# Change in volume per atom, substitution energy and distance to the site's neighbours for a set of sulfur-doped crystals that contain arsenic

This table records the change in volume per atom, substitution energy and distance to the site's neighbours calculated for 13 sulfur-doped crystals that contain arsenic. The unnamed code was used with r2SCAN throughout.

| crystal | crystal structure | defect | change in volume (%) | substitution energy (eV) | mean distance to neighbours (Å) |
|---|---|---|---|---|---|
| Zn2Si2As3P | C2 | S-doped, cell of 32 atoms | 0.345 | 0.81 | 2.41 |
| AlGa5As6 | R3 | S-doped, cell of 24 atoms | -0.060 | 0.49 | 2.47 |
| Al7As5P2 | R3m | S-doped, cell of 42 atoms | -0.700 | 0.45 | 2.45 |
| Ga4Sb2AsP | Pm | S-doped, cell of 32 atoms | 0.862 | 0.38 | 2.50 |
| In2AsP | P-4m2 | S-doped, cell of 32 atoms | 0.549 | 0.24 | 2.65 |
| ZnSnAs2 | I-42d | S-doped, cell of 32 atoms | 0.264 | 0.13 | 2.55 |
| CdGeAs2 | I-42d | S-doped, cell of 32 atoms | 0.234 | 0.13 | 2.56 |
| Ga7Sb6As | R3m | S-doped, cell of 42 atoms | -0.659 | 0.12 | 2.52 |
| Ge3As4 | P31c | S-doped, cell of 28 atoms | -0.412 | 0.08 | 2.44 |
| Ga2In5As5P2 | R3m | S-doped, cell of 42 atoms | 0.657 | 0.05 | 2.61 |
| GaIn3BiAs3 | Amm2 | S-doped, cell of 32 atoms | 0.643 | 0.05 | 2.69 |
| BaCu4As2 | R-3m | S-doped, cell of 28 atoms | -0.653 | -0.29 | 2.69 |
| InAs | rock salt | S-doped, cell of 32 atoms | -0.378 | -1.41 | 2.83 |

No crystal in the table had a substitution energy above that of S-doped Zn2Si2As3P, which was 0.81 eV, or below that of S-doped InAs, which was -1.41 eV. In most cases, a higher substitution energy went with a smaller distance to the site's neighbours.

The tendency did not hold for S-doped In2AsP and S-doped Ge3As4. S-doped In2AsP had a substitution energy of 0.24 eV and a distance to the site's neighbours of 2.65 Å, while S-doped Ge3As4 had 0.08 eV and 2.44 Å, so the higher substitution energy came with the larger distance to the site's neighbours. Splitting the table into the 4 crystals that contain indium and the rest gave mean substitution energies of -0.27 eV and 0.26 eV. Energies of the defects, all neutral, were given for atoms exchanged with the pure elements.